## Point defects in crystals that contain carbon: maximum shift of a host atom and gap between filled and empty levels

This section collects maximum shift of a host atom and gap between filled and empty levels for 14 point defects in crystals that contain carbon. The values are results of PBEsol calculations carried out with VASP 6.6.1.

| crystal | crystal structure | defect | max. shift of a host atom (Å) | gap between filled and empty levels (eV) |
|---|---|---|---|---|
| NiCO3 | R-3c | O interstitial, cell of 41 atoms | 0.714 | 0.36 |
| BaCSNCl | P2_1/m | S vacancy, cell of 29 atoms | 0.672 | 4.12 |
| CdCO3 | R-3c | O vacancy, cell of 29 atoms | 0.566 | 2.57 |
| MgGeCS | Pmm2 | S-on-Ge antisite, cell of 32 atoms | 0.382 | 0.47 |
| VInC2 | R3m | F interstitial, cell of 29 atoms | 0.275 | 0.00 |
| SiC3 | P-4m2 | Si-on-C antisite (next to 2 C and 2 Si), +1% biaxial strain in the (001) plane, cell of 32 atoms | 0.256 | 0.41 |
| GeSiC2 | P3m1 | C-on-Si antisite (site 2 of 2), cell of 32 atoms | 0.218 | 1.10 |
| SnC | P6_3mc | Sn vacancy (site 1 of 2), cell of 31 atoms | 0.211 | 0.00 |
| CaMgC2O6 | R-3 | Mg vacancy, cell of 39 atoms | 0.192 | 0.03 |
| SiC | P3m1 | Si interstitial, cell of 41 atoms | 0.190 | 0.00 |
| VAlC2 | P6_3mc | H interstitial, cell of 33 atoms | 0.175 | 0.00 |
| ZrSiC2 | P3m1 | C vacancy (next to 1 Si and 3 Zr), cell of 31 atoms | 0.143 | 0.00 |
| Si5PbC6 | Cm | C vacancy (site 5 of 6), cell of 23 atoms | 0.089 | 0.00 |
| Y3TlC | Pm-3m | C vacancy, cell of 39 atoms | 0.069 | 0.00 |

The largest maximum shift of a host atom in the table belongs to the O interstitial in NiCO3, at 0.714 Å, and the smallest to the C vacancy in Y3TlC, at 0.069 Å. When the crystals are compared pairwise, the one with the larger maximum shift of a host atom mostly has the larger gap between filled and empty levels too. Against this trend, the F interstitial in VInC2 has a larger maximum shift of a host atom than the Mg vacancy in CaMgC2O6 (0.275 Å versus 0.192 Å), and still the gap between filled and empty levels of the F interstitial in VInC2 is smaller: 0.00 eV against 0.03 eV. The comparison of the O interstitial in NiCO3 with the C-on-Si antisite in GeSiC2 also runs against the tendency. Although the maximum shift of a host atom of the O interstitial in NiCO3 is larger (0.714 Å against 0.218 Å), its gap between filled and empty levels of 0.36 eV is smaller than the 1.10 eV found for the C-on-Si antisite in GeSiC2. The mean maximum shift of a host atom is 0.244 Å for the crystals outside the group of 3 that contain oxygen, and 0.491 Å within that group.